### Calculated density and volume per atom of crystals that contain oxygen

For 12 crystals that contain oxygen, the table gives the density and volume per atom as obtained from r2SCAN+D3(BJ) calculations carried out with VASP. The column with the mean atomic mass is taken from the formula of each crystal rather than computed.

```
crystal    structure  density (g/cm³)  volume per atom (Å³)  mean atomic mass (u)
H13O6F            P1              1.0                  10.7                  6.40
H11NO4            P1              1.0                   8.9                  5.57
SiO2          P6_422              2.5                  13.6                 20.03
MnAl2O4       spinel              4.2                   9.7                 24.70
Ti2O       CdI2 type              5.2                  12.0                 37.24
TiO        CsCl type              5.9                   8.9                 31.93
BaTiO3           R3m              6.0                  13.0                 46.64
CuO      zinc blende              6.0                  11.0                 39.77
ZrO           P4/mmm              6.0                  14.8                 53.61
CuO           P4/mmm              6.1                  10.7                 39.77
NiO        rock salt              6.8                   9.1                 37.35
CoO        CsCl type              7.0                   8.8                 37.47
```

- On the whole, the density is higher where the mean atomic mass is higher.
- ZrO and CoO show that the rule can fail. The mean atomic mass is higher for ZrO (53.61 u) than for CoO (37.47 u), whereas the density is lower for ZrO (6.0 g/cm³) than for CoO (7.0 g/cm³).
- For ZrO the mean atomic mass is the larger, yet its density is the lower. This follows from the room its atoms occupy, with a volume per atom of 14.8 Å³ compared with 8.8 Å³ for CoO. Dividing mass by volume, the larger volume outweighs the larger mass.
- One more exception involves BaTiO3 and NiO. If we compare the two, the mean atomic mass of BaTiO3 is higher, 46.64 u against 37.35 u. Its density, however, is lower: 6.0 g/cm³ for BaTiO3 and 6.8 g/cm³ for NiO.
- Why is BaTiO3 less dense than NiO when its atoms are heavier? The volume per atom of BaTiO3 is 13.0 Å³, against 9.1 Å³ for NiO. Because density equals the mean atomic mass divided by the volume per atom, the extra room taken by each atom of BaTiO3 accounts for its lower density.